## Net spin moments per atom of crystals of three elements

The table below lists the net spin moments per atom of 9 crystals of three elements, calculated with PBEsol in SIESTA. The crystal structures were relaxed beforehand with another method, LDA. You can get the mean atomic mass from the formula alone, without any calculation of the crystal.

```
crystal,structure,net moment per atom (μB),mean atomic mass (u)
Zn3CuO4,C2/m,0.00,40.5
MnCuP,Pnma,0.40,49.8
MnNiP,Pnma,0.64,48.2
V2InO4,spinel,0.65,40.1
Cr2CuSe4,spinel,0.74,69.1
Fe2Pd9Pt,P4/mmm,0.78,105.4
MnCoP,Pnma,0.90,48.3
MnNi2Sb,Heusler,0.96,73.5
MnNi2Sb,P4_2/mmc,1.06,73.5
```

Among these crystals, Zn3CuO4 has the smallest net spin moment per atom (0.00 μB) and MnNi2Sb (P4_2/mmc) the largest (1.06 μB). Crystals with a larger net spin moment per atom mostly have a higher mean atomic mass as well. MnCuP and V2InO4 break the rule: V2InO4 has a larger net spin moment per atom (0.65 μB against 0.40 μB) and still a lower mean atomic mass (40.1 u against 49.8 u). The 3 crystals that contain copper have a mean net spin moment per atom of 0.38 μB, the others one of 0.83 μB.